For each of 15 crystals of 5 elements, the table gives the Young's modulus, bulk modulus and formation energy as calculated with PET-OMat-S in UPET 0.3.1.

| crystal | structure | Young's modulus (GPa) | bulk modulus (GPa) | formation energy (eV/atom) |
|---|---|---|---|---|
| Rb3Ag2AuC6N6 | P-1 | 9.8 | 10.35 | -0.13 |
| ZnCdHg3Te4Se | Cm | 39.8 | 36.21 | -0.29 |
| MgZn3Te2SeS | Pm | 56.4 | 47.14 | -0.70 |
| MgZn2CdSeS3 | Cm | 60.8 | 56.74 | -0.88 |
| Ga4Ag2As2Se3S | C2 | 60.8 | 53.53 | -0.40 |
| CaLuScTe2Se2 | P2/m | 61.8 | 38.75 | -1.60 |
| MgZn4CdSe2S4 | C222 | 67.3 | 58.81 | -0.84 |
| Al3In3Sb2AsP3 | P31m | 69.8 | 53.47 | -0.21 |
| Ca3Zn6BiAs3P2 | P31m | 75.1 | 53.68 | -0.58 |
| In2CdSnAsP3 | Cm | 75.2 | 53.68 | -0.17 |
| La4MnFeCo2Si4 | I-42m | 75.8 | 26.75 | -0.62 |
| Nb3Ru3Si2GeSn | Pm | 147.2 | 157.09 | -0.26 |
| Ni2PtRuSi2Ge2 | P1 | 162.5 | 157.16 | -0.44 |
| YAl3Ga3InN8 | Pm | 195.0 | 153.95 | -0.83 |
| NbCr2Al2MoC2 | P3m1 | 261.9 | 166.73 | -0.25 |

The data show no evident relation between the bulk modulus and the formation energy. The 6 crystals that contain selenium have a mean formation energy of -0.79 eV/atom, against -0.39 eV/atom for the others.